Minimum direct gap and ionisation energy of films with (001) faces

Below are minimum direct gap and ionisation energy of 6 films with (001) faces. We calculated them with GPAW at the WC level.

| crystal | crystal structure | film | minimum direct gap (eV) | ionisation energy (eV) |
|---|---|---|---|---|
| PbSe(001) | rock salt | 15.4 Å | 0.54 | 4.42 |
| PbTe(001) | rock salt | 16.1 Å | 0.73 | 4.55 |
| Li3AgHN(001) | – | 10 Å, Ag at the surface | 1.11 | 4.79 |
| Li4HN(001) | – | 10 Å, Li at the surface | 1.21 | 2.36 |
| GaN(001) | rock salt | 8.5 Å | 1.73 | 4.80 |
| SiN2(001) | Pa-3 | 4.4 Å | 2.94 | 5.72 |

The ionisation energy ranges from 2.36 eV for Li4HN(001) to 5.72 eV for SiN2(001). On the whole, the minimum direct gap is larger in crystals whose ionisation energy is higher. Compare PbTe(001) (ionisation energy 4.55 eV, minimum direct gap 0.73 eV) with Li4HN(001) (ionisation energy 2.36 eV, minimum direct gap 1.21 eV). Here the crystal with the higher ionisation energy has the smaller minimum direct gap.